Work function and density of states near the Fermi level of films with (10-10) faces that contain carbon

This section reports calculated work function and density of states near the Fermi level for 14 films with (10-10) faces that contain carbon. All values come from PBE calculations carried out in CP2K. Each structure had already been relaxed with PBEsol, and these calculations were performed on the resulting geometries.

```
crystal,crystal structure,film,work function (eV),DOS within 0.2 eV of the Fermi level (states/eV per atom)
ZrTa2C3(10-10),P-3m1,11.0 Å,4.5,0.3
HfNbC2(10-10),R-3m,3.7 Å,3.3,0.3
TiTa2C3(10-10),P-3m1,10.8 Å,4.4,0.3
Zr3CN2(10-10),P-3m1,8.5 Å,3.6,0.3
HfTaC2(10-10),R-3m,3.7 Å,3.2,0.3
TaNb2C3(10-10),P-3m1,10.9 Å,4.1,0.4
TaNbC2(10-10),P-3m1,8.1 Å,4.7,0.4
ZrHf2C3(10-10),P-3m1,11.3 Å,3.9,0.5
V2WC3(10-10),P-62c,8.5 Å,4.1,0.5
Hf2TiC3(10-10),P-3m1,8.3 Å,3.6,0.5
ZrTaC2(10-10),R-3m,5.6 Å,4.1,0.5
Ta2C(10-10),CdI2 type,10.7 Å,3.7,0.7
TiNbC2(10-10),R-3m,4.5 Å,4.1,0.7
Ta4Nb2C3(10-10),–,"8 Å, Nb at the surface",3.1,0.7
```

In terms of work function, TaNbC2(10-10) (4.7 eV) and Ta4Nb2C3(10-10) (3.1 eV) mark the two ends of the range. Within this set, knowing the work function of a crystal says little about its density of states near the Fermi level. A mean work function of 3.5 eV is found for the 4 crystals that contain hafnium, and one of 4.0 eV for those that do not.